This table summarises the density and volume per atom of 12 crystals of space group R3m that contain tin. Each value comes from a PBE calculation run in VASP 6.6.1.

| crystal | density (g/cm³) | volume per atom (Å³) |
|---|---|---|
| Ge3SnPb4 | 6.88 | 35.13 |
| Si2Sn3 | 4.63 | 29.58 |
| MgSnAs2 | 4.24 | 28.66 |
| Sn2Pb5Se2S5 | 6.91 | 27.31 |
| Hg4SnTeSe4 | 8.71 | 26.02 |
| Si4Ge7Sn3 | 4.59 | 25.22 |
| Si5GeSn2 | 3.84 | 24.37 |
| BeSnAs2 | 5.02 | 22.95 |
| SnGeSiC | 5.05 | 19.02 |
| MgSnO2 | 4.78 | 15.20 |
| ZrRuSnPbO6 | 7.39 | 13.80 |
| SnC4 | 5.84 | 9.48 |

Within this set, knowing the volume per atom of a crystal says little about its density. Density follows directly from two quantities: the mean atomic mass in u and the volume per atom in Å³. Their ratio, multiplied by 1.6605, is the density in g/cm³. The density ranges from 3.84 g/cm³ for Si5GeSn2 to 8.71 g/cm³ for Hg4SnTeSe4. Slightly larger volumes than measured are usual for PBE, and the densities are correspondingly a little too low.